For 8 crystals of space group R3m I calculated elastic constant C12, Grüneisen parameter and density of states near the Fermi level with PBEsol. The runs were done in VASP, and the results are in the table.

| crystal | C12 (GPa) | Grüneisen parameter at 300 K | DOS within 0.2 eV of the Fermi level (states/eV per atom) |
|---|---|---|---|
| InBAsN | 67 | 0.96 | 0.04 |
| AlBSb2 | 35 | 0.63 | 0.07 |
| In2PN | 63 | 0.76 | 0.13 |
| Ga2PN | 73 | 0.96 | 0.08 |
| Al4SbP3 | 49 | 0.08 | 0.05 |
| Al2NiCu | 94 | 2.06 | 0.46 |
| AlBAsN | 73 | 0.80 | 0.15 |
| TiNbC | 135 | 1.01 | 0.73 |

Crystals with a larger Grüneisen parameter tend to have a higher elastic constant C12 as well, though not without exceptions. The tendency breaks for InBAsN and AlBAsN. Although the Grüneisen parameter of InBAsN (0.96) is larger than that of AlBAsN (0.80), the elastic constant C12 of InBAsN (67 GPa) is lower than that of AlBAsN (73 GPa).